For 8 films with (001) faces that contain copper, the table gives density of states near the Fermi level and work function. The values come from PBEsol calculations run in VASP 6.6.1.

\begin{tabular}{lrrrr}
\hline
crystal & crystal structure & film & DOS within 0.2 eV of the Fermi level (states/eV per atom) & work function (eV) \\
\hline
NiCu6(001) & C2/m & 22.5 Å & 0.42 & 4.622 \\
Cu5Pt(001) & P2/m & 12.5 Å & 0.39 & 4.995 \\
CuAg(001) & C2/m & 17.2 Å & 0.30 & 4.457 \\
NiCu(001) & C2/m & 11.5 Å & 1.19 & 4.452 \\
HfCuGe(001) & I4/mmm & 6.7 Å & 0.36 & 3.726 \\
Cu2Pt(001) & I4/mmm & 4.9 Å & 0.49 & 4.447 \\
Ti2AlCu(001) & P2\_1/m & 7.5 Å & 1.65 & 4.247 \\
Al4Cu(001) & I4/m & 7.9 Å & 0.31 & 4.324 \\
\hline
\end{tabular}

Work function ranges from 3.726 eV for HfCuGe(001) up to 4.995 eV for Cu5Pt(001). Sorting the table by density of states near the Fermi level leaves the work function without any clear pattern.